The table lists the calculated defect formation energy, outward shift of the neighbours and maximum shift of a host atom of 10 point defects in crystals that contain nitrogen, obtained with PET-OMat-S in UPET 0.3.1.

| crystal | crystal structure | defect | defect formation energy (eV) | mean outward shift of neighbours (Å) | max. shift of a host atom (Å) |
|---|---|---|---|---|---|
| In2AsN | R3m | In vacancy (3-fold site), −2% biaxial strain in the (0001) plane, cell of 27 atoms | 2.2 | 0.413 | 0.417 |
| AlIn2N3 | P3m1 | In vacancy (site 2 of 4), cell of 35 atoms | 5.8 | 0.150 | 0.151 |
| Ta2CN | Cmc2_1 | Ta vacancy, cell of 31 atoms | 4.8 | 0.148 | 0.185 |
| HfTi2CN2 | Imm2 | N vacancy (site 1 of 2), cell of 29 atoms | 2.8 | 0.072 | 0.088 |
| YScGaInN4 | P2/m | In-on-Sc antisite, cell of 32 atoms | 4.2 | 0.050 | 0.163 |
| TiTaCN | R3m | N vacancy, cell of 27 atoms | 1.8 | 0.043 | 0.088 |
| HfTi2N3 | I4/mmm | N vacancy (next to 4 Hf and 2 Ti), cell of 29 atoms | 3.5 | 0.029 | 0.041 |
| Al5InN6 | R3 | N vacancy (site 4 of 4), cell of 23 atoms | 4.8 | 0.020 | 0.041 |
| ZrHf2CN2 | Imm2 | N-on-C antisite, cell of 30 atoms | −1.4 | 0.018 | 0.024 |
| Hf2NbN3 | Immm | N vacancy (site 1 of 2), cell of 29 atoms | 2.9 | −0.004 | 0.036 |

The maximum shift of a host atom ranges from 0.024 Å for the N-on-C antisite in ZrHf2CN2 to 0.417 Å for the In vacancy in In2AsN. Crystals with a larger maximum shift of a host atom tend to have a larger outward shift of the neighbours. One exception is the Ta vacancy in Ta2CN, whose maximum shift of a host atom (0.185 Å) is larger than that of the In vacancy in AlIn2N3 (0.151 Å) while its outward shift of the neighbours (0.148 Å) is smaller than that of the In vacancy in AlIn2N3 (0.150 Å). The mean maximum shift of a host atom is 0.047 Å for the 4 crystals that contain hafnium and 0.174 Å for the others.

Defect energies are for neutral defects, with atoms exchanged with the pure elements.